### Crystals with the bcc structure: density and volume per atom

Below are the density and volume per atom of 15 crystals with the bcc structure. They were calculated with revPBE+D4. The program was VASP.

| crystal | density (g/cm³) | volume per atom (Å³) |
|---|---|---|
| Hf | 13.3 | 22.29 |
| Zn | 7.4 | 14.61 |
| Bi | 11.6 | 30.03 |
| Li | 0.6 | 20.55 |
| Fe | 8.4 | 11.07 |
| W | 19.3 | 15.82 |
| Ag | 10.5 | 17.03 |
| Rb | 1.5 | 93.49 |
| Pb | 11.4 | 30.29 |
| V | 6.4 | 13.25 |
| K | 0.9 | 75.47 |
| Sn | 7.5 | 26.11 |
| Ti | 4.6 | 17.11 |
| Pd | 11.8 | 14.98 |
| Au | 18.9 | 17.27 |

Rb has the largest volume per atom in the table, at 93.49 Å³. Fe has the smallest, at 11.07 Å³. Knowing the volume per atom of a crystal here says little about its density. Density is the mean atomic mass divided by the volume per atom. With mass in u and volume in Å³, multiply by 1.6605 to get g/cm³. Compare Ti with Au. Their volume per atom is close, at 17.11 Å³ and 17.27 Å³. Their density is clearly different, at 4.6 g/cm³ and 18.9 g/cm³.